This table gives the Debye temperature, elastic constant C44 and minimum direct gap of 6 crystals of two elements as calculated with r2SCAN+SOC in the unnamed code. The column of mean atomic mass comes from the formula, not from the calculations.

\begin{tabular}{lrrrrr}
\hline
crystal & structure & mean atomic mass (u) & elastic Debye temperature (K) & C44 (GPa) & minimum direct gap (eV) \\
\hline
CdTe & wurtzite & 120.0 & 158 & 11 & 0.95 \\
CdSe & wurtzite & 95.7 & 180 & 13 & 0.99 \\
CdS & wurtzite & 72.2 & 216 & 15 & 1.62 \\
SnSe & rock salt & 98.8 & 253 & 20 & 0.20 \\
SnS & rock salt & 75.4 & 292 & 21 & 0.17 \\
WO3 & ReO3 type & 58.0 & 613 & 75 & 1.77 \\
\hline
\end{tabular}

Every crystal takes the same place in the order of elastic constant C44 as in the order of Debye temperature. For the 3 crystals that contain cadmium, the Debye temperature averages 185 K. The others average 386 K. For CdS 216 K, CdSe 180 K, CdTe 158 K, each step down the group brings a decrease in Debye temperature. Of all crystals in the table, WO3 has the highest Debye temperature, at 613 K, and CdTe the lowest, at 158 K.